The following table gives 13 crystals with the wurtzite structure together with their band gap, lattice parameter c and density, as obtained from r2SCAN+rVV10 calculations run in VASP. Do not mistake the mean atomic mass for a computed property, because it comes straight from the formula of each crystal.

\begin{tabular}{lrrrr}
\hline
crystal & band gap (eV) & c (Å) & density (g/cm³) & mean atomic mass (u) \\
\hline
BS & 0.000 & 4.5807 & 3.0 & 21.4 \\
AlN & 4.923 & 4.9696 & 3.3 & 20.5 \\
GeC & 2.648 & 5.3189 & 5.8 & 42.3 \\
BeS & 4.029 & 5.6570 & 2.4 & 20.5 \\
TaN & 0.000 & 6.0966 & 12.5 & 97.5 \\
GeTe & 0.314 & 6.1128 & 5.0 & 100.1 \\
AlP & 2.257 & 6.3372 & 2.4 & 29.0 \\
SiGe & 0.616 & 6.4512 & 3.9 & 50.4 \\
AlAs & 2.079 & 6.5763 & 3.7 & 51.0 \\
PtSi & 0.000 & 6.8638 & 9.7 & 111.6 \\
AlSb & 1.372 & 7.1682 & 4.2 & 74.4 \\
TaP & 0.000 & 7.6040 & 9.1 & 106.0 \\
YCl & 0.000 & 9.3244 & 4.0 & 62.2 \\
\hline
\end{tabular}

If you sort the table by band gap, you will find that a larger band gap generally means a lower mean atomic mass. Not every pair follows this pattern. Compare AlSb and BS: AlSb has the larger band gap, 1.372 eV to 0.000 eV, and still its mean atomic mass, 74.4 u, is higher than the 21.4 u of BS. GeTe and YCl likewise do not follow this pattern. With 0.314 eV, GeTe has a larger band gap than YCl, which has 0.000 eV, but the mean atomic mass of GeTe (100.1 u) is higher than that of YCl (62.2 u). Compare AlN 4.923 eV, AlP 2.257 eV, AlAs 2.079 eV, AlSb 1.372 eV. These crystals differ in one element only, taken from successive periods of the same group, and each step down brings a fall in band gap. It helps to split the table in two. Of the crystals, 4 contain aluminium, and their mean band gap is 2.658 eV, whereas the other crystals have a mean of 0.845 eV.